**Computed lattice parameter a and Fermi velocity of crystals with the fluorite structure**

All 17 crystals with the fluorite structure in the table were calculated in VASP 6.6.1 with PBEsol, and the lattice parameter a and Fermi velocity given are the resulting values.

\begin{tabular}{lrr}
\hline
crystal & a (Å) & mean Fermi velocity (×10⁵ m/s) \\
\hline
TbH2 & 5.1802 & 0.59 \\
EuF2 & 5.7500 & 0.84 \\
EuH2 & 5.4723 & 1.12 \\
TiH2 & 4.3760 & 1.94 \\
ZrH2 & 4.7632 & 2.61 \\
HfH2 & 4.6723 & 2.86 \\
CrH2 & 4.0443 & 3.24 \\
CoW2 & 5.7020 & 3.69 \\
TaAl2 & 6.2057 & 3.71 \\
RhMo2 & 5.9187 & 3.74 \\
NbAl2 & 6.1974 & 3.77 \\
CrSi2 & 5.5966 & 3.98 \\
MoSi2 & 5.8019 & 4.46 \\
WSi2 & 5.8380 & 4.83 \\
HfSe2 & 6.4679 & 5.53 \\
PtGe2 & 5.9976 & 7.46 \\
ZnGa2 & 5.9775 & 13.20 \\
\hline
\end{tabular}

A higher Fermi velocity tends to go with a larger lattice parameter a, although not in every case. Comparing CrH2 and EuF2 shows an exception. The Fermi velocity is higher for CrH2 (3.24 ×10⁵ m/s) than for EuF2 (0.84 ×10⁵ m/s). The lattice parameter a, however, is smaller for CrH2 (4.0443 Å) than for EuF2 (5.7500 Å).